We report the minimum direct gap, effective electron mass, density and lattice parameter a of 6 crystals of space group P4/nmm that contain bismuth, calculated at the PBEsol level with VASP 6.6.1.

```
crystal  minimum direct gap (eV)  electron mass (mₑ)  density (g/cm³)  a (Å)
BiClO                       2.91               0.349             7.82   3.88
KTiBiO4                     2.53               0.838             6.19   3.81
CsMgBi                      0.64               0.082             5.42   4.99
RbMgBi                      0.42               0.056             5.03   4.94
KMgBi                       0.46               0.059             4.57   4.87
KCaBi                       1.11               0.158             4.01   5.34
```

The data show a tendency for minimum direct gap to be larger where effective electron mass is larger. For KTiBiO4 and BiClO, the trend is reversed: 0.838 mₑ against 0.349 mₑ in effective electron mass, but 2.53 eV against 2.91 eV in minimum direct gap, so the minimum direct gap of KTiBiO4 is smaller.